The table lists the substitution energy, change in volume per atom and distance to the site's neighbours of 12 point defects in crystals that contain antimony, calculated with r2SCAN+rVV10 in VASP 6.6.1.

```
crystal,crystal structure,defect,substitution energy (eV),change in volume (%),mean distance to neighbours (Å)
Ge2Sb2Te5,P-3m1,"B-doped, cell of 36 atoms",2.1,-0.162,2.2046
GeSb2Te3Se,Pm,"P-doped, cell of 28 atoms",1.2,-2.435,2.4826
SnSb2Te2Se2,R3m,"Li-doped, cell of 28 atoms",-1.1,-2.129,2.5612
GeSb2Te3S,R3m,"Ga-doped, cell of 28 atoms",-0.2,-0.846,2.7664
AlAgSb2Te5,P3m1,"Zn-doped, cell of 36 atoms",0.1,0.077,2.9175
PbSb2Te4,R-3m,"Cl-doped, cell of 28 atoms",-0.1,-0.332,2.9478
Li3Sb,P6_3/mmc,"Cd-doped, cell of 24 atoms",1.5,0.886,2.9662
SnSb2Te4,R-3m,"Ga-doped, cell of 28 atoms",0.3,-2.443,3.0441
GeSb4Te6S,P-3m1,"Hg-doped, cell of 48 atoms",0.4,-1.128,3.0940
GeSb4Te7,P-3m1,"Bi-doped, cell of 48 atoms",-0.3,0.341,3.1346
Ge2Sb4Te7Se,Pm,"I-doped, cell of 28 atoms",0.2,1.226,3.1788
Sb2Te3,R-3m,"Hg-doped, cell of 35 atoms",0.3,-0.088,3.3398
```

The highest substitution energy belongs to B-doped Ge2Sb2Te5, at 2.1 eV. The lowest belongs to Li-doped SnSb2Te2Se2, at -1.1 eV. No clear link between distance to the site's neighbours and substitution energy is visible here. Similar distance to the site's neighbours, different substitution energy: Cl-doped PbSb2Te4 has 2.9478 Å and -0.1 eV, Cd-doped Li3Sb has 2.9662 Å and 1.5 eV. The energies below are for neutral defects, with the pure elements as the source and sink of exchanged atoms.